### Table of crystals of three elements with effective hole mass and minimum direct gap

Below are 21 crystals of three elements. The columns give their effective hole mass and minimum direct gap. These values come from WC calculations in Quantum ESPRESSO. The crystal structures were relaxed beforehand with PBEsol. Mean atomic mass is taken from the formula. It is not part of the computed results.

<table>
<tr><th>crystal</th><th>structure</th><th>hole mass (mₑ)</th><th>minimum direct gap (eV)</th><th>mean atomic mass (u)</th></tr>
<tr><td>BaClF</td><td>P4/nmm</td><td>1.494</td><td>5.221</td><td>63.9</td></tr>
<tr><td>LuYO3</td><td>P3m1</td><td>0.814</td><td>4.427</td><td>62.4</td></tr>
<tr><td>YTaO4</td><td>P2_1</td><td>1.877</td><td>3.320</td><td>55.6</td></tr>
<tr><td>LiInO2</td><td>I4_1/amd</td><td>1.060</td><td>2.501</td><td>38.4</td></tr>
<tr><td>HfGeO4</td><td>P-42_1m</td><td>1.916</td><td>2.496</td><td>52.5</td></tr>
<tr><td>MgZn5S6</td><td>P3m1</td><td>0.469</td><td>2.092</td><td>45.3</td></tr>
<tr><td>VPO5</td><td>C2/m</td><td>2.232</td><td>1.995</td><td>23.1</td></tr>
<tr><td>Tl3IBr2</td><td>P-6m2</td><td>0.301</td><td>1.589</td><td>150.0</td></tr>
<tr><td>MgZnSe2</td><td>R3m</td><td>0.324</td><td>1.526</td><td>61.9</td></tr>
<tr><td>MgZnTe2</td><td>P-4m2</td><td>0.278</td><td>1.511</td><td>86.2</td></tr>
<tr><td>Al2AsP</td><td>P-4m2</td><td>0.283</td><td>1.313</td><td>40.0</td></tr>
<tr><td>MgCdTe2</td><td>P3m1</td><td>0.290</td><td>1.270</td><td>98.0</td></tr>
<tr><td>MgZn5Te6</td><td>P3m1</td><td>0.236</td><td>1.250</td><td>93.1</td></tr>
<tr><td>Ga2AsP</td><td>P-4m2</td><td>0.137</td><td>0.987</td><td>61.3</td></tr>
<tr><td>MgCd2Te3</td><td>P3m1</td><td>0.238</td><td>0.985</td><td>105.3</td></tr>
<tr><td>BaHfS3</td><td>P4mm</td><td>0.547</td><td>0.918</td><td>82.4</td></tr>
<tr><td>Al5Sb3As2</td><td>I-4m2</td><td>0.175</td><td>0.697</td><td>65.0</td></tr>
<tr><td>GaIn2P3</td><td>P3m1</td><td>0.131</td><td>0.474</td><td>65.4</td></tr>
<tr><td>CaZn2As2</td><td>P-3m1</td><td>0.139</td><td>0.398</td><td>64.1</td></tr>
<tr><td>BaPbCl6</td><td>R-3m</td><td>1.585</td><td>0.360</td><td>69.7</td></tr>
<tr><td>InAlSb2</td><td>R3m</td><td>0.063</td><td>0.335</td><td>96.3</td></tr>
</table>

The effective hole mass ranges from 0.063 mₑ to 2.232 mₑ. The low end is InAlSb2. The high end is VPO5. Crystals with a larger effective hole mass mostly have a larger minimum direct gap as well. This is a tendency, not a strict rule. An exception: BaPbCl6 has an effective hole mass of 1.585 mₑ, above the 0.278 mₑ of MgZnTe2. Its minimum direct gap, 0.360 eV, is smaller than the 1.511 eV of MgZnTe2.